### Lattice parameter a, density of states near the Fermi level and density of crystals of space group Pm-3m that contain nitrogen, calculated values

Calculated values of the lattice parameter a, density of states near the Fermi level and density are reported here for 9 crystals of space group Pm-3m that contain nitrogen. All calculations used AM05 as implemented in SIESTA.

```
crystal	a (Å)	DOS within 0.2 eV of the Fermi level (states/eV per atom)	density (g/cm³)
GaCo3N	3.7003	0.775	8.54
Mn3GaN	3.7309	0.685	7.95
GaNi3N	3.7384	0.390	8.26
InNi3N	3.8236	0.363	9.06
GaCu3N	3.9282	0.363	7.52
Zn3GaN	4.1150	0.431	6.67
Sc3InN	4.4323	0.462	5.03
GaCd3N	4.5644	0.571	7.35
Y3InN	4.7751	0.379	6.03
```

In terms of lattice parameter a, Y3InN (4.7751 Å) and GaCo3N (3.7003 Å) mark the two ends of the range. In general, the lattice parameter a is smaller where the density is higher, although the trend is not strict. The tendency does not hold for InNi3N and Mn3GaN. Although InNi3N has a higher density (9.06 g/cm³, against 7.95 g/cm³ for Mn3GaN), its lattice parameter a of 3.8236 Å is larger than the 3.7309 Å of Mn3GaN.